**Work function and density of states near the Fermi level of films that contain platinum**

Consider the 7 films that contain platinum in the table below, whose work function and density of states near the Fermi level have been obtained from optB86b-vdW calculations run in VASP 6.6.1. We start from structures that had already been relaxed with PBE.

| crystal | crystal structure | film | work function (eV) | DOS within 0.2 eV of the Fermi level (states/eV per atom) |
|---|---|---|---|---|
| CuPt(11-20) | R-3m | 8.2 Å | 5.15 | 0.85 |
| Cu2Pt(001) | – | 11 Å, Pt at the surface | 5.87 | 0.67 |
| PtTeSe(11-20) | P-3m1 | 7.8 Å | 5.11 | 0.59 |
| TiPtSi2(010) | Pmc2_1 | 19.9 Å | 4.88 | 0.57 |
| CoPtSiGe(100) | P2_1 | 14.4 Å | 4.86 | 0.57 |
| PtIrSi2(001) | P2_1/m | 12.2 Å | 4.83 | 0.31 |
| Al3Pt2(0001) | P-3m1 | 15.7 Å | 4.33 | 0.18 |

The work function ranges from 4.33 eV for Al3Pt2(0001) up to 5.87 eV for Cu2Pt(001). The work function and the density of states near the Fermi level tend to rise together: where the work function is larger, the density of states near the Fermi level is usually higher too. A case that runs against it is Cu2Pt(001), whose work function of 5.87 eV exceeds the 5.15 eV of CuPt(11-20), while its density of states near the Fermi level of 0.67 states/eV per atom is lower than the value for CuPt(11-20), 0.85 states/eV per atom.